Listed below are the formation energy, mean nearest-neighbour distance and density of 11 crystals of space group Cm that contain sulfur, as calculated using PBEsol+D3 and the SIESTA code.

```
crystal,formation energy (eV/atom),mean nearest-neighbour distance (Å),density (g/cm³)
Cs2RbKS6,-1.20,2.587,3.388
In8SeS7,-0.68,2.550,5.544
Zn2SeS,-0.67,2.342,4.873
Cd2SeS,-0.63,2.529,5.401
In3Se2S,-0.56,2.593,5.390
CdHg2S3,-0.46,2.513,6.851
Sb4SeS5,-0.38,2.726,5.118
Sb4Se3S3,-0.34,2.748,5.534
Sb4Se5S,-0.30,2.804,5.935
Sb4TeSe3S2,-0.30,2.803,5.874
Sb4Te2Se3S,-0.23,2.835,6.153
```

The mean nearest-neighbour distance is largest for Sb4Te2Se3S (2.835 Å) and smallest for Zn2SeS (2.342 Å). The data suggest that the mean nearest-neighbour distance is generally larger in crystals whose formation energy is higher. An exception is CdHg2S3: its formation energy (-0.46 eV/atom) is higher than that of Cs2RbKS6 (-1.20 eV/atom), yet its mean nearest-neighbour distance (2.513 Å) is smaller than that of Cs2RbKS6 (2.587 Å).

Whether each of these crystals can actually be prepared lies outside the scope of such calculations, and several of them are known only as hypothetical structures.